Here we list 11 crystals of space group P-1 together with their band gaps. The values are results of PBEsol calculations that we run in ABINIT. The column for mean atomic mass comes from the formula alone.

```
crystal     mean atomic mass (u)  band gap (eV)
Li4SiO4                     13.3           4.85
Li4GeO4                     18.3           3.99
CsP2H5O8                    20.5           5.50
Li4SnO4                     23.4           2.61
Li4TeO5                     23.5           2.84
LiV4BiO12                   34.0           1.55
SiGe2SnO8                   35.0           1.79
TiSnSe4O12                  37.5           2.70
TiGeTe4O12                  45.7           3.03
Y2TaNbO8                    48.3           2.45
KHg                        119.8           0.00
```

Crystals with a higher mean atomic mass mostly have a smaller band gap. One departure is seen for TiGeTe4O12, whose mean atomic mass of 45.7 u is higher than the 23.4 u of Li4SnO4, while its band gap of 3.03 eV is larger than the 2.61 eV of Li4SnO4.